**Crystals of four elements: calculated degree of spin polarisation near the Fermi level, density of states near the Fermi level and net spin moment per atom**

For 9 crystals of four elements, the degree of spin polarisation near the Fermi level, density of states near the Fermi level and net spin moment per atom given in the table were obtained from MS2 calculations performed with VASP 6.6.1. All calculations were carried out on structures that had been relaxed beforehand using PBEsol. The mean atomic mass given in the table follows from the composition alone and does not depend on the calculations.

| crystal | structure | degree of spin polarisation (%) | mean atomic mass (u) | DOS within 0.2 eV of the Fermi level (states/eV per atom) | net moment per atom (μB) |
|---|---|---|---|---|---|
| La2TiGaO6 | P4/mmm | 62 | 49 | 0.3 | 0.070 |
| MnHgTeSe | P3m1 | 59 | 116 | 0.1 | 1.244 |
| HfCrCN | R3m | 52 | 64 | 0.3 | 0.655 |
| TiVCu3Pb3 | P4mm | 38 | 114 | 0.6 | 0.357 |
| VMnBi2Br2 | Pm | 36 | 114 | 0.4 | 1.182 |
| MnGa2PbO6 | P-6m2 | 25 | 50 | 0.1 | 0.398 |
| MnGa2SnO6 | P-6m2 | 15 | 41 | 0.2 | 0.401 |
| CrMoN3F3 | Cm | 2 | 31 | 0.1 | 0.125 |
| Mn3Pd3AsP2 | P-6 | 2 | 69 | 0.4 | 1.239 |

- In general, a larger net spin moment per atom goes along with a higher mean atomic mass in this set.
- For HfCrCN and TiVCu3Pb3 the tendency does not hold. With 0.655 μB, the net spin moment per atom of HfCrCN is larger than the 0.357 μB of TiVCu3Pb3, yet its mean atomic mass, 64 u, is lower than 114 u.
- For the 5 crystals that contain manganese, the mean net spin moment per atom amounts to 0.893 μB, whereas the other crystals have a mean of 0.302 μB.